We calculated net spin moment per atom and volume per atom for 15 crystals of space group Pmma. The method was PBE and the program was VASP. The results are collected in the table below.

| crystal | net moment per atom (μB) | volume per atom (Å³) |
|---|---|---|
| Ca2Mn3Ge2 | 0.000 | 20.4 |
| SrZn2Al2Co | 0.000 | 19.1 |
| Ca2CoNi2Ge2 | 0.000 | 18.1 |
| Zn5Ni7C3 | 0.000 | 10.8 |
| VFeB | 0.000 | 9.5 |
| CrRuB | 0.000 | 10.4 |
| KIn4Ni | 0.000 | 25.6 |
| Zn5Co7B3 | 0.000 | 10.4 |
| Nb3Ni2Ir | 0.000 | 15.1 |
| TaNb2Mn3B3 | 0.010 | 11.2 |
| Zn5Co7BC2 | 0.031 | 10.4 |
| CaGa4Fe | 0.122 | 17.9 |
| CoPd5Bi2 | 0.240 | 17.4 |
| Fe2CuSn2 | 0.780 | 16.4 |
| Fe2NiCuPt4 | 1.093 | 13.9 |

KIn4Ni has the largest volume per atom in the table, 25.6 Å³. At the other end, VFeB has the smallest volume per atom, 9.5 Å³. Put the volume per atom column next to the net spin moment per atom column and no pattern appears. In this set there is no clear link between them. The 5 crystals that contain boron have a mean volume per atom of 10.4 Å³. For the rest, the mean is 17.5 Å³.